## Crystals of three elements: calculated band gap and effective hole mass

We report the band gap and effective hole mass of 9 crystals of three elements. All values were obtained from PBE calculations performed with GPAW 26.7.0. Prior to these calculations, all structures had been relaxed using LDA.

| crystal | band gap (eV) | hole mass (mₑ) |
|---|---|---|
| Si2CO6 (C2) | 6.53 | 2.659 |
| MgGeO3 (R-3) | 4.30 | 2.034 |
| Sr3P2O8 (R-3m) | 6.01 | 1.943 |
| CsPb2Br5 (I4/mcm) | 2.98 | 1.199 |
| RbLaO2 (R-3m) | 3.37 | 1.164 |
| AlInS3 (P6_3/mmc) | 1.27 | 0.803 |
| ZrSnS4 (Imma) | 0.40 | 0.624 |
| B6Sb5P (P3m1) | 0.59 | 0.225 |
| GaAlSb2 (Cm) | 0.42 | 0.140 |

Crystals with a larger effective hole mass tend to have a larger band gap. A counterexample is given by MgGeO3 and Sr3P2O8. With an effective hole mass of 2.034 mₑ, MgGeO3 exceeds Sr3P2O8 (1.943 mₑ) in this respect, but its band gap, 4.30 eV, is smaller than the 6.01 eV found for Sr3P2O8. Among the crystals considered, Si2CO6 has the largest band gap (6.53 eV), while ZrSnS4 has the smallest (0.40 eV). Separating the 4 crystals that contain oxygen from the rest gives mean band gap values of 5.05 eV and 1.13 eV, respectively.